Calculated density, maximum zone-centre phonon frequency without LO shift and elastic constant C12 of crystals that contain aluminium

This page collects calculated density, maximum zone-centre phonon frequency without LO shift and elastic constant C12 for 9 crystals that contain aluminium. The calculations were carried out in SevenNet 0.13.0 at the SevenNet-l3i5 level.

```json
[
  {"crystal": "Al4CoIr2 (R-3m)", "density (g/cm³)": 8.9, "max. phonon at Γ, no LO shift (cm⁻¹)": 317.38, "C12 (GPa)": 150.5},
  {"crystal": "ZrHfAl4C5 (R3m)", "density (g/cm³)": 5.5, "max. phonon at Γ, no LO shift (cm⁻¹)": 757.61, "C12 (GPa)": 105.6},
  {"crystal": "TiAlCoPt (P4mm)", "density (g/cm³)": 9.8, "max. phonon at Γ, no LO shift (cm⁻¹)": 371.83, "C12 (GPa)": 207.1},
  {"crystal": "TiAlPtRu (P4mm)", "density (g/cm³)": 10.3, "max. phonon at Γ, no LO shift (cm⁻¹)": 376.94, "C12 (GPa)": 229.2},
  {"crystal": "MgAlSi (P4/nmm)", "density (g/cm³)": 2.4, "max. phonon at Γ, no LO shift (cm⁻¹)": 230.59, "C12 (GPa)": 45.2},
  {"crystal": "ScAlGaInS6 (R3)", "density (g/cm³)": 3.7, "max. phonon at Γ, no LO shift (cm⁻¹)": 346.06, "C12 (GPa)": 68.5},
  {"crystal": "RbAlSiO4 (P6_3)", "density (g/cm³)": 3.1, "max. phonon at Γ, no LO shift (cm⁻¹)": 1058.56, "C12 (GPa)": 28.1},
  {"crystal": "Al3InO6 (R-3)", "density (g/cm³)": 4.7, "max. phonon at Γ, no LO shift (cm⁻¹)": 702.89, "C12 (GPa)": 131.5},
  {"crystal": "Ta3Al3C5 (P6_3/mmc)", "density (g/cm³)": 9.1, "max. phonon at Γ, no LO shift (cm⁻¹)": 864.04, "C12 (GPa)": 196.2}
]
```

A tendency can be seen for the density to be higher in crystals whose elastic constant C12 is higher. MgAlSi and RbAlSiO4 go against this. Although the elastic constant C12 of MgAlSi (45.2 GPa) is higher than that of RbAlSiO4 (28.1 GPa), a lower density is obtained for MgAlSi: 2.4 g/cm³ against 3.1 g/cm³. Among the listed crystals, the elastic constant C12 is highest for TiAlPtRu, at 229.2 GPa, and lowest for RbAlSiO4, at 28.1 GPa.